**Crystals that contain manganese: net spin moments per atom**

This table covers net spin moments per atom for 20 crystals that contain manganese. The numbers come from calculations. They were run in VASP with rSCAN. The geometries were not relaxed in this step. They had been relaxed with PBEsol before. One column is not computed: the mean atomic mass. It is taken from the formula.

```
crystal	structure	mean atomic mass (u)	net moment per atom (μB)
MnTe	Cmcm	91	0.00
NaMnO2	C2/m	27	0.00
Mn3PtN	P-4m2	75	0.00
BaMnSb2	I4/mmm	109	0.00
Ba3Mn2IrO9	R3m	57	0.07
MnCr2O4	spinel	32	0.14
Nb2MnCo3	P6_3/mmc	70	0.41
MnAl2RePb2	P-4m2	118	0.49
LiMnSnO4	Pmc2_1	35	0.57
BaMnO3	P6_3/mmc	48	0.60
BaSrMn2O6	P4/mmm	43	0.62
Mn3Al5Ag2	P4/mmm	52	0.77
MnCoSn2O6	R3	45	0.80
MnAsO3	R3m	36	0.80
LiMn2InO4	Pmm2	37	1.25
LaMn2Ge2	I4/mmm	79	1.30
Mn4AlGa3	Pmmm	57	1.33
MnFeCo2Ni4	Pmm2	58	1.54
TaMnFe4	P6_3mc	77	1.89
MnFe6CoNi2	P4mm	57	2.22
```

In this set, the mean atomic mass does not follow the net spin moment per atom in any clear way. The mean net spin moment per atom is 1.88 μB for the 3 crystals that contain iron. It is 0.54 μB for the remaining ones.